Table 1 lists the Poisson's ratio, transverse speed of sound and maximum zone-centre phonon frequency without LO shift of 13 crystals of space group Pm-3m. I calculated all values with r2SCAN in the unnamed plane-wave code.

| crystal | Poisson's ratio | transverse speed of sound (km/s) | max. phonon at Γ, no LO shift (cm⁻¹) |
|---|---|---|---|
| GaCd3C | 0.4060 | 1.377 | 417.8 |
| Lu3PbS4 | 0.2953 | 2.241 | 241.6 |
| Sc3AgN | 0.3965 | 2.251 | 424.1 |
| Y3CuN | 0.3206 | 2.574 | 375.4 |
| Mg3InC | 0.2352 | 3.404 | 511.4 |
| Y3MgN | 0.2224 | 3.428 | 327.9 |
| Y3ZnN | 0.1994 | 3.506 | 381.1 |
| NbSi3N4 | 0.3347 | 3.918 | 519.7 |
| HfTa3C4 | 0.1997 | 4.120 | 658.6 |
| Ti3AlC | 0.2284 | 5.072 | 693.2 |
| Mg3ZnO4 | 0.2211 | 5.154 | 532.2 |
| Sc3InN4 | 0.2155 | 5.165 | 546.2 |
| Sc3HfN4 | 0.1876 | 5.236 | 549.1 |

As a rule, though not without exception, a crystal with a higher maximum zone-centre phonon frequency without LO shift also has a higher transverse speed of sound here. The trend breaks down for GaCd3C relative to Y3MgN. Its maximum zone-centre phonon frequency without LO shift is higher, at 417.8 cm⁻¹ against 327.9 cm⁻¹, but its transverse speed of sound is lower, at 1.377 km/s against 3.428 km/s. Splitting the table, the 3 crystals that contain yttrium average 361.5 cm⁻¹ in maximum zone-centre phonon frequency without LO shift, while the others average 509.4 cm⁻¹. I find the highest maximum zone-centre phonon frequency without LO shift for Ti3AlC (693.2 cm⁻¹) and the lowest maximum zone-centre phonon frequency without LO shift for Lu3PbS4 (241.6 cm⁻¹).